Computed Young's modulus, minimum optical phonon frequency and density of states near the Fermi level for crystals of space group Immm

The table below lists the Young's modulus, minimum optical phonon frequency and density of states near the Fermi level of 16 crystals of space group Immm, all calculated with PBEsol in the unnamed plane-wave code.

| crystal | Young's modulus (GPa) | min. optical phonon at Γ (cm⁻¹) | DOS within 0.2 eV of the Fermi level (states/eV per atom) |
|---|---|---|---|
| MoB4 | 587 | 329.86 | 0.082 |
| Ti2VC3 | 507 | 240.35 | 0.331 |
| NbMo3 | 292 | 178.76 | 0.503 |
| VCo2 | 251 | 161.76 | 1.405 |
| AlMo3 | 272 | 159.90 | 0.736 |
| Zr2HfN3 | 407 | 140.34 | 0.318 |
| Nb2CuSi2 | 278 | 132.24 | 0.449 |
| Zr2AlSi2 | 212 | 131.29 | 0.436 |
| Nb2CoSi2 | 341 | 126.44 | 0.627 |
| VAu2 | 134 | 117.26 | 1.090 |
| Hf2Ta3C5 | 539 | 102.62 | 0.298 |
| Sr3Fe2O5 | 164 | 94.38 | 0.493 |
| Cu4Pt | 163 | 86.87 | 0.365 |
| Mn2ZnS3 | 106 | 84.95 | 0.530 |
| Ba3LaBi2 | 38 | 35.29 | 1.050 |
| TaNbSi2 | 225 | -80.64 | 0.469 |

Crystals with a higher minimum optical phonon frequency mostly have a higher Young's modulus as well. The trend does not hold for VCo2 and Hf2Ta3C5. The minimum optical phonon frequency of VCo2 (161.76 cm⁻¹) exceeds that of Hf2Ta3C5 (102.62 cm⁻¹), while the Young's modulus of VCo2 (251 GPa) is lower than the 539 GPa of Hf2Ta3C5. Negative numbers in the phonon column do not describe real vibrations. They represent imaginary frequencies, which reveal that the structure is unstable in this form.